### The minimum direct gap and maximum atomic spin moment of crystals of three elements, as calculated

Here are 6 crystals of three elements with their minimum direct gap and maximum atomic spin moment, calculated with revPBE using SIESTA 5.4.2. Before these calculations, I relaxed the structures with PBE. Keep in mind that the mean atomic mass comes from the formula, not from the calculations.

| crystal | structure | minimum direct gap (eV) | mean atomic mass (u) | max. spin moment of an atom (μB) |
|---|---|---|---|---|
| YFeO3 | R3c | 1.339 | 38.55 | 3.715 |
| YCrO3 | R3c | 1.690 | 37.78 | 2.566 |
| Ga2CoO4 | spinel | 0.967 | 37.48 | 2.616 |
| MnGa2O4 | spinel | 1.089 | 36.91 | 4.464 |
| TiFe2O5 | Cmcm | 0.846 | 29.94 | 3.964 |
| MnSiN2 | Pna2_1 | 1.861 | 27.76 | 4.079 |

No clear link shows up between the minimum direct gap and the mean atomic mass in this set. Of all the crystals here, MnSiN2 has the largest minimum direct gap (1.861 eV) and TiFe2O5 the smallest (0.846 eV).